Here we look at 6 crystals of space group R-3m that contain bromine. The table shows their density of states near the Fermi level and Fermi velocity. We calculated these values with PBEsol, using VASP. The average atomic mass is given for reference. It follows from the formula of each crystal.

```
crystal	mean atomic mass (u)	DOS within 0.2 eV of the Fermi level (states/eV per atom)	mean Fermi velocity (×10⁵ m/s)
Ga2SbBr	85.3	0.5	6.05
CuAuBr2	105.1	0.3	3.24
Mn2PBr	55.2	0.7	2.47
NaHgBr2	95.8	0.9	2.00
Fe2SbBr	78.3	1.4	1.96
Fe2AsBr	66.6	1.4	1.48
```

A pattern appears when we sort by Fermi velocity. As the Fermi velocity becomes higher, the density of states near the Fermi level mostly becomes lower. Some crystals may break the pattern. Here is one exception. The Fermi velocity of Ga2SbBr is 6.05 ×10⁵ m/s, and that of CuAuBr2 is 3.24 ×10⁵ m/s. So Ga2SbBr has the higher Fermi velocity. But the density of states near the Fermi level of Ga2SbBr is higher: 0.5 states/eV per atom, compared with 0.3 states/eV per atom for CuAuBr2.